**Band gaps for a set of crystals of space group P3_221**

Below are band gaps of 7 crystals of space group P3_221. They come from PBEsol calculations run in FLEUR MaX-R8.1. The crystal structures were relaxed beforehand with r2SCAN. The mean atomic mass comes directly from the formula, not from the calculations.

```
crystal,band gap (eV),mean atomic mass (u)
S,2.08,32
HgS,1.51,116
Te,0.27,128
Se,0.98,79
CO2,6.11,15
HgSe,0.98,140
HgTe,0.64,164
```

The band gap ranges from 0.27 eV for Te to 6.11 eV for CO2. Where the mean atomic mass is higher, the band gap is usually smaller. HgS and Se go against the tendency. The mean atomic mass is higher for HgS, at 116 u against 79 u. Its band gap is still larger, at 1.51 eV against 0.98 eV. Each step down the group in HgS 1.51 eV, HgSe 0.98 eV, HgTe 0.64 eV brings a drop in the band gap.

Calculations with PBEsol usually underestimate band gaps compared with measurement.